Calculations with HSE06@PBE in GPAW gave the band gap, electron affinity and ionisation energy of 10 films that contain aluminium, which are listed in the table. The calculations used structures relaxed beforehand with PBEsol.

| crystal | crystal structure | film | band gap (eV) | electron affinity (eV) | ionisation energy (eV) |
|---|---|---|---|---|---|
| Al2O3(11-20) | R3m | 9.0 Å | 5.11 | 2.9 | 8.05 |
| GaAl3N4(010) | Cm | 6.3 Å | 3.83 | 2.9 | 6.77 |
| AlN(10-10) | wurtzite | 5.4 Å | 3.80 | 2.8 | 6.59 |
| AlAgO2(11-20) | R-3m | 5.8 Å | 2.84 | 3.4 | 6.25 |
| AlInP2(11-20) | R3m | 8.0 Å | 2.11 | 3.8 | 5.95 |
| InAlSb2(11-20) | R3m | 4.5 Å | 1.80 | 3.5 | 5.26 |
| GaAlAs2(11-20) | R3m | 18.0 Å | 1.50 | 4.0 | 5.48 |
| AlIn4As2P3(010) | Cm | 6.2 Å | 1.09 | 4.5 | 5.59 |
| Al2AsP(11-20) | R3m | 5.9 Å | 0.96 | 4.9 | 5.87 |
| AlGa2SbAs2(100) | Pmn2_1 | 6.2 Å | 0.67 | 4.6 | 5.28 |

Where the ionisation energy was higher, the band gap was usually larger too. Against this, Al2AsP(11-20) had a higher ionisation energy than InAlSb2(11-20) (5.87 eV and 5.26 eV), while its band gap was smaller (0.96 eV and 1.80 eV).

Averaged over the 4 crystals that contain arsenic, the ionisation energy was 5.55 eV, against 6.48 eV for the rest. Al2O3(11-20) had the highest ionisation energy, at 8.05 eV, and InAlSb2(11-20) the lowest, at 5.26 eV.